This table holds the band gaps for 10 crystals that contain zinc. None of it is measured: the numbers were computed with SCAN, using VASP 6.6.1. We did not relax the structures again here. They come from an earlier relaxation with r2SCAN. The mean atomic mass column is taken from the formula, not from any of the runs.

| crystal | band gap (eV) | mean atomic mass (u) |
|---|---|---|
| CdZnS2 (P-4m2) | 1.866 | 60 |
| Ba2ZnGeO5 (Pmm2) | 0.000 | 55 |
| ZnPb3S4 (Pm-3m) | 0.000 | 102 |
| Zn2TeSe (Pm) | 1.341 | 84 |
| ZnPbS2 (P-4m2) | 0.855 | 84 |
| MgZn2O3 (I4/mmm) | 2.159 | 34 |
| Zn2CdSe3 (Imm2) | 1.354 | 80 |
| MgZn2Cu (P4/mmm) | 0.000 | 55 |
| Zn3CdO4 (R-3m) | 0.791 | 47 |
| YZn (CsCl type) | 0.000 | 77 |

Averaged over the 3 crystals that contain cadmium, the band gap is 1.337 eV, compared with 0.622 eV for the remaining ones. As far as this table goes, the band gap and the mean atomic mass are not related in any obvious way.